Using rSCAN in GPAW 26.7.0, we calculated the density of states near the Fermi level and Fermi velocity of 11 crystals of space group P-6m2, and the results are listed below. The structures used here had been relaxed beforehand with a different method, PBEsol. Unlike the other columns, the mean atomic mass comes straight from the formula rather than from the calculations.

| crystal | DOS within 0.2 eV of the Fermi level (states/eV per atom) | mean atomic mass (u) | mean Fermi velocity (×10⁵ m/s) |
|---|---|---|---|
| LaGaIn | 0.5 | 108 | 5.5 |
| Ni2TeSe | 0.6 | 81 | 4.5 |
| LaGaHg | 0.7 | 136 | 4.4 |
| LaGaCd | 0.8 | 107 | 4.0 |
| Fe2TeSe | 0.8 | 80 | 3.4 |
| LaZnGa | 0.8 | 91 | 3.5 |
| LaMgGa | 0.9 | 78 | 3.2 |
| BaLu2Hf | 0.9 | 166 | 3.3 |
| BaLu2Zr | 1.0 | 145 | 2.9 |
| BaLu2Ti | 1.0 | 134 | 3.0 |
| BaLu2Ta | 1.2 | 167 | 2.9 |

Moving one element down its group gives the series BaLu2Ti 3.0 ×10⁵ m/s, BaLu2Zr 2.9 ×10⁵ m/s, BaLu2Hf 3.3 ×10⁵ m/s. Here the Fermi velocity neither rises nor falls steadily. In most cases, the crystals with a higher Fermi velocity show a lower density of states near the Fermi level. The 4 crystals that contain lutetium have a mean Fermi velocity of 3.0 ×10⁵ m/s. The rest average 4.1 ×10⁵ m/s.